Calculated density and mean nearest-neighbour distance for crystals of two elements

Below are density and mean nearest-neighbour distance of 11 crystals of two elements. None of the values is measured. They were computed in UPET 0.3.1 with PET-OMAD-S. The formula determines the mean atomic mass. No calculation was involved.

```
crystal    structure  density (g/cm³)  mean atomic mass (u)  mean nearest-neighbour distance (Å)
SnTe     zinc blende              4.6                   123                                 3.07
Hg7Pd           Pmm2             13.5                   189                                 2.88
Li3Hg          Fm-3m              5.5                    55                                 2.79
In3Pd2         P-3m1              9.4                   111                                 2.73
ZnGa2       fluorite              6.3                    68                                 2.60
SiGe2          P-3m1              4.4                    58                                 2.40
ZnCl2           Pnnm              3.7                    45                                 2.39
CoSe2           Pa-3              7.7                    72                                 2.37
BaS3         P-42_1m              4.1                    58                                 2.36
HfBe7          P-6m2              4.8                    30                                 2.29
Li3N          P6/mmm              1.3                     9                                 2.00
```

The density and the mean atomic mass tend to rise together. Crystals with a higher density mostly have a higher mean atomic mass. Compare ZnGa2 with SnTe. The density of ZnGa2 is higher, at 6.3 g/cm³ against 4.6 g/cm³. The mean atomic mass of ZnGa2 is lower, at 68 u against 123 u. This breaks the trend. SnTe has the heavier atoms. Yet ZnGa2 is the denser crystal. The atoms of SnTe occupy 44.3 Å³ each, against 17.9 Å³. Density is mass over volume per atom. The extra volume outweighs the extra mass. The density spans from 1.3 g/cm³ for Li3N to 13.5 g/cm³ for Hg7Pd.